**Calculated values: band gaps of crystals that contain carbon**

The following table gives calculated band gaps for 20 crystals that contain carbon. The calculations used r2SCAN+D3(BJ) as implemented in VASP 6.6.1. The calculations start from structures that had already been relaxed with PBEsol. Mean atomic masses in the table follow from the formulas and are not outputs of the calculations.

```
crystal,structure,band gap (eV),mean atomic mass (u)
LaC2,I4/mmm,0.0,54.31
Si2GeC,P3m1,0.0,35.20
Mg2Ag2CO,R3m,0.0,48.73
GePb2C,R3m,0.0,124.76
Si7C5,P3m1,0.0,21.39
Si2GeC,R3m,0.0,35.20
Si4GeC,Imm2,0.0,32.83
GeSn4C,Imm2,0.0,93.25
Si5PbC6,P3m1,0.5,34.97
Ge5PbC6,P3m1,1.2,53.53
Al4C3,R-3m,1.7,20.57
Sn2CO6,C222,2.3,38.38
CdCO3,R-3c,3.5,34.48
CaH2CClO3,C2/m,4.0,17.19
ZnCdC2O6,R-3,4.0,29.78
Ge2CO6,C222,4.2,28.14
CO2,P2_13,4.6,14.67
Si2CO6,C222,6.6,18.24
CO2,P6_422,7.0,14.67
CO2,C2,8.3,14.67
```

As the mean atomic mass increases, the band gap tends to decrease. Sn2CO6 has a higher mean atomic mass than Si7C5 (38.38 u against 21.39 u), yet its band gap is larger, at 2.3 eV against 0.0 eV. Along the series Si2CO6 6.6 eV, Ge2CO6 4.2 eV, Sn2CO6 2.3 eV, in which a single element descends one group, each step gives a lower value of the band gap.